We computed the band gaps of 7 crystals of space group I-4 at the r2SCAN+D3(BJ) level in GPAW, and the table gathers the values. We used structures that had previously been relaxed with r2SCAN. The mean atomic mass needs no calculation beyond the formula of each crystal.

```
crystal     mean atomic mass (u)  band gap (eV)
InCu2BTe4                   95.4           1.04
MgCdSi2As4                  61.6           1.58
Al2CdSe4                    68.9           2.65
ZnCu2PbS4                   66.0           0.00
InCu2BS4                    47.6           1.55
Na2HgI4                    107.7           2.73
BAsO4                       25.0           5.47
```

The band gap ranges from 0.00 eV for ZnCu2PbS4 to 5.47 eV for BAsO4. We find no clear relation between the band gap and the mean atomic mass in this table. Averaged over the 3 crystals that contain copper, the band gap is 0.86 eV. For the remaining crystals it is 3.11 eV.